Below are the minimum direct gaps of 16 crystals of three elements, obtained from PBEsol calculations in VASP. Before these calculations, the geometries were relaxed with PBE. The mean atomic mass is independent of the calculations, being determined by the formula.

```
crystal                    minimum direct gap (eV)  mean atomic mass (u)
ZrHf3O8 (Amm2)                               4.400                 62.89
SrZrO3 (Imma)                                3.616                 45.37
Mg3Br4F2 (I4/mmm)                            3.237                 47.84
LaAsO3 (P2_1/m)                              2.595                 52.37
CaTiO3 (cubic perovskite)                    2.279                 27.19
HfSnO4 (P-4m2)                               1.794                 60.20
Hf5GeN8 (I-4)                                1.738                 76.94
NaBiO2 (P6_3/mmc)                            1.728                 65.99
GaInO3 (R32)                                 1.565                 46.51
Hf2S3O (P2_1)                                1.532                 78.19
InOF (Fddd)                                  1.277                 49.94
GaIn3O6 (R3)                                 1.185                 51.02
MnRh2O4 (spinel)                             0.637                 46.39
Sc2InN3 (I4/mmm)                             0.490                 41.13
AgAu3S2 (C2/m)                               0.456                127.15
CuAgCl2 (P3m1)                               0.229                 60.58
```

The minimum direct gap and the mean atomic mass show no clear relation in this table. ZrHf3O8 has the largest minimum direct gap in the table, at 4.400 eV, and CuAgCl2 the smallest, at 0.229 eV.